For 7 crystals of space group P-4m2, the table lists formation energy and maximum atomic spin moment. These are calculated values, obtained with PBEsol in CP2K 2026.2. The mean atomic mass follows from the formula alone and needs no calculation of this kind.

```
crystal     formation energy (eV/atom)  max. spin moment of an atom (μB)  mean atomic mass (u)
MnAl2RePb2                        0.25                               3.2                   118
Mn3Pt                            -0.23                               3.1                    90
MnAl2ReSn2                        0.04                               3.1                    89
BiVO4                            -1.47                               1.1                    54
HfVO4                            -2.89                               1.2                    49
NbVO4                            -2.44                               1.9                    35
MgCuO2                           -1.54                               0.6                    30
```

The maximum atomic spin moment is largest for MnAl2RePb2, at 3.2 μB, and smallest for MgCuO2, at 0.6 μB. The table suggests that the maximum atomic spin moment tends to be larger in crystals whose mean atomic mass is higher, at least as a rule. The trend breaks down for BiVO4 and NbVO4. Although BiVO4 has the higher mean atomic mass of the two (54 u and 35 u), its maximum atomic spin moment is smaller than that of NbVO4 (1.1 μB and 1.9 μB). Averaged over the 4 crystals that contain oxygen, the maximum atomic spin moment is 1.2 μB. For the others it is 3.1 μB.